**Results for crystals of space group F222: volume per atom and density**

For 10 crystals of space group F222, we calculated the volume per atom and density with PBEsol, using SIESTA. The results are collected in the following table. No calculation is involved in the mean atomic mass. It is fixed by the formula.

| crystal | volume per atom (Å³) | density (g/cm³) | mean atomic mass (u) |
|---|---|---|---|
| ZrTiSi4 | 15.11 | 4.60 | 41.91 |
| TiNiSi2Ge2 | 14.04 | 6.07 | 51.33 |
| ZrNiSi2Ge2 | 15.34 | 6.34 | 58.56 |
| ScVGe4 | 16.03 | 6.67 | 64.40 |
| ScNbGa4 | 17.05 | 6.76 | 69.46 |
| ZrVGe4 | 16.23 | 7.38 | 72.11 |
| TiNbGe4 | 15.90 | 7.51 | 71.88 |
| HfNiSi2Ge2 | 15.16 | 8.01 | 73.10 |
| LuVGe4 | 16.78 | 8.52 | 86.07 |
| HfNbGe4 | 16.73 | 9.30 | 93.65 |

Crystals with a higher density mostly have a higher mean atomic mass as well. This does not hold for TiNbGe4 and ZrVGe4. The density of TiNbGe4 is higher (7.51 g/cm³ against 7.38 g/cm³), but its mean atomic mass of 71.88 u is lower than the 72.11 u of ZrVGe4.